**On the distance to the site's neighbours and change in volume per atom of point defects in crystals that contain silicon**

The distance to the site's neighbours and change in volume per atom of 9 point defects in crystals that contain silicon were calculated with PBEsol by means of the unnamed code. The values are reported in the table below.

```
crystal     crystal structure                      defect  mean distance to neighbours (Å)  change in volume (%)
SiC               zinc blende  Nb-doped, cell of 54 atoms                           2.0275                   1.2
ZnSiN2                 Pna2_1  Ag-doped, cell of 32 atoms                           2.2023                   1.7
FeSi                CsCl type  Mn-doped, cell of 32 atoms                           2.3549                   0.0
Si3Ge5                   P3m1                      20% Ga                           2.4554                   0.2
CoSi                CsCl type                    6.25% Zn                           2.4819                   1.5
Co2PdPtSi4                 Pm  Ni-doped, cell of 32 atoms                           2.5145                   0.2
Si3Ge4Sn           I2_12_12_1  In-doped, cell of 32 atoms                           2.5880                   1.7
Si7Ge                      R3  In-doped, cell of 32 atoms                           2.5973                   1.1
ThSiS                  I4/mmm  Ge-doped, cell of 30 atoms                           2.9254                   0.3
```

For these crystals, knowledge of the distance to the site's neighbours gives no clear indication of the change in volume per atom. Although CoSi with 6.25% Zn and Ni-doped Co2PdPtSi4 hardly differ in the distance to the site's neighbours, at 2.4819 Å and 2.5145 Å, a clear difference is seen in the change in volume per atom, at 1.5 % and 0.2 %.